Table of maximum atomic spin moment, degree of spin polarisation near the Fermi level and density of states near the Fermi level for crystals that contain nickel

This table holds calculated maximum atomic spin moment, degree of spin polarisation near the Fermi level and density of states near the Fermi level for 11 crystals that contain nickel. The calculations used LDA and were run in Quantum ESPRESSO. Before these calculations, I relaxed the crystal structures with PBEsol. I did not calculate the mean atomic mass. It comes directly from the chemical formula.

\begin{tabular}{lrrrr}
\hline
crystal & mean atomic mass (u) & max. spin moment of an atom (μB) & degree of spin polarisation (\%) & DOS within 0.2 eV of the Fermi level (states/eV per atom) \\
\hline
CoNi6Pt (P4/mmm) & 76 & 1.800 & 71 & 1.4 \\
FeNi5Pt2 (P4/mmm) & 92 & 2.851 & 54 & 1.3 \\
CoNi6Pt (Pmm2) & 76 & 1.875 & 75 & 1.5 \\
Co2NiCu2 (R3m) & 61 & 1.650 & 54 & 0.8 \\
Co2Ni (CdI2 type) & 59 & 1.648 & 67 & 0.9 \\
MnNi3 (Cu3Au type) & 58 & 2.855 & 16 & 1.2 \\
MnCr2Ni2Pt3 (Cmmm) & 108 & 1.854 & 32 & 1.6 \\
FeCoNi (P3m1) & 58 & 2.276 & 57 & 1.3 \\
InCo2Ni (I4/mmm) & 73 & 1.340 & 73 & 1.3 \\
CoNi2Pd (P3m1) & 71 & 1.858 & 75 & 1.4 \\
FeNiB2 (Imma) & 34 & 0.697 & 36 & 0.5 \\
\hline
\end{tabular}

In this set, MnCr2Ni2Pt3 has the highest density of states near the Fermi level and FeNiB2 the lowest density of states near the Fermi level, with values of 1.6 states/eV per atom and 0.5 states/eV per atom. Where the mean atomic mass is higher, the density of states near the Fermi level is mostly higher too. The tendency does not hold for FeNi5Pt2 and CoNi2Pd. With 92 u against 71 u, FeNi5Pt2 has the higher mean atomic mass, but its density of states near the Fermi level, 1.3 states/eV per atom, is lower than that of CoNi2Pd, 1.4 states/eV per atom. I split the table into the 4 crystals that contain platinum and the others. The mean density of states near the Fermi level is 1.4 states/eV per atom in the first group and 1.1 states/eV per atom in the second.